# Crystals that contain cobalt: calculated maximum atomic spin moment and degree of spin polarisation near the Fermi level

Here we have 14 crystals that contain cobalt, and for each of them the maximum atomic spin moment and degree of spin polarisation near the Fermi level as calculated with PBE. The calculations were run in VASP 6.6.1. The structures used here were not relaxed with the same method. They had been relaxed earlier with PBEsol.

| crystal | structure | max. spin moment of an atom (μB) | degree of spin polarisation (%) |
|---|---|---|---|
| Mn2GaCo4Ge | R-3m | 2.813 | 89 |
| MnCo2 | I4/mcm | 1.217 | 6 |
| AlCo | C2/m | 0.727 | 34 |
| Co3Ru4 | R-3m | 0.949 | 5 |
| ZrHfCo4Ni4 | Cmmm | 1.485 | 52 |
| Co2Ni5Pt | P4/mmm | 1.706 | 77 |
| Sc2CoSiN4 | P-6m2 | 1.035 | 15 |
| Co4GeSn | P-6m2 | 0.756 | 45 |
| Co2Cu4Pt | R3m | 1.711 | 57 |
| Fe7Co | Cmmm | 2.372 | 31 |
| Co5Si3Ge2 | P4/mmm | 0.599 | 27 |
| CoNiCu2 | Imm2 | 1.588 | 65 |
| Co3Ag | Pmmn | 1.722 | 73 |
| FeCoNi6 | P4/mmm | 2.817 | 76 |

The highest degree of spin polarisation near the Fermi level in the table belongs to Mn2GaCo4Ge, at 89 %, and the lowest to Co3Ru4, at 5 %. There is a tendency here: where the maximum atomic spin moment is larger, the degree of spin polarisation near the Fermi level is mostly higher as well. One exception is MnCo2 compared with AlCo. Although the maximum atomic spin moment of MnCo2 is larger, at 1.217 μB against 0.727 μB, its degree of spin polarisation near the Fermi level of 6 % is lower than the 34 % of AlCo. The mean degree of spin polarisation near the Fermi level is 68 % for the 4 crystals that contain nickel and 38 % for all the others.